The table below gives the density, band gap and density of states near the Fermi level of 10 crystals of four elements, calculated with r2SCAN in VASP.

| crystal | structure | density (g/cm³) | band gap (eV) | DOS within 0.2 eV of the Fermi level (states/eV per atom) |
|---|---|---|---|---|
| Sc2ZnGeO6 | P4/mmm | 5.100 | 0.00 | 0.14 |
| NaLiTa2Se6 | Cmmm | 6.151 | 0.00 | 0.20 |
| PdIr3Si3Ge | Pm | 11.819 | 0.00 | 0.21 |
| SrCaNb2O6 | P4/mmm | 5.241 | 0.00 | 0.24 |
| HfWCN | P3m1 | 14.426 | 0.00 | 0.37 |
| Al2GaAuSb4 | Cm | 5.726 | 0.00 | 0.37 |
| GaIn3Te3Se | Immm | 6.507 | 0.00 | 0.40 |
| BaHfFe2O6 | P4/mmm | 7.684 | 0.00 | 0.43 |
| VInAsN | P3m1 | 5.780 | 0.00 | 0.45 |
| ScSbTe2Se | Imm2 | 5.738 | 0.00 | 0.64 |

The density is highest for HfWCN and lowest for Sc2ZnGeO6, with values of 14.426 g/cm³ and 5.100 g/cm³. Across these entries, the density and the density of states near the Fermi level vary without an evident pattern between them. The density of Al2GaAuSb4, 5.726 g/cm³, is close to the 5.738 g/cm³ of ScSbTe2Se. Their values of the density of states near the Fermi level are well apart, 0.37 states/eV per atom and 0.64 states/eV per atom.